Here we compare 10 films with (010) faces. For each one the table gives the minimum direct gap and surface energy. The values come from PBEsol calculations in VASP.

```
crystal          crystal structure    film  minimum direct gap (eV)  surface energy (J/m²)
BaZnF4(010)                 Cmc2_1   7.3 Å                    4.633                  0.281
ZrTiO4(010)                 P2_1/m   5.8 Å                    4.030                  0.405
LaTaO4(010)                   C2/c  17.1 Å                    3.740                  1.181
CsBaI3(010)                   Pnma   7.9 Å                    3.556                  0.216
LiC(010)                      Immm  16.9 Å                    2.677                  0.934
Mg3Cd2O5(010)                 Immm   4.4 Å                    1.733                  0.775
KTlO(010)                     C2/m   3.6 Å                    1.729                  0.324
YScInN3(010)                  Imm2   9.4 Å                    1.359                  1.022
AlGa2AsP2(010)                  Cm   5.9 Å                    0.686                  0.906
NaLiSb2Se4(010)                 Cm   5.7 Å                    0.557                  0.156
```

The surface energy of LaTaO4(010) is 1.181 J/m². This is the highest value here. The lowest value belongs to NaLiSb2Se4(010), at 0.156 J/m². We find no clear link between the surface energy and the minimum direct gap in these crystals.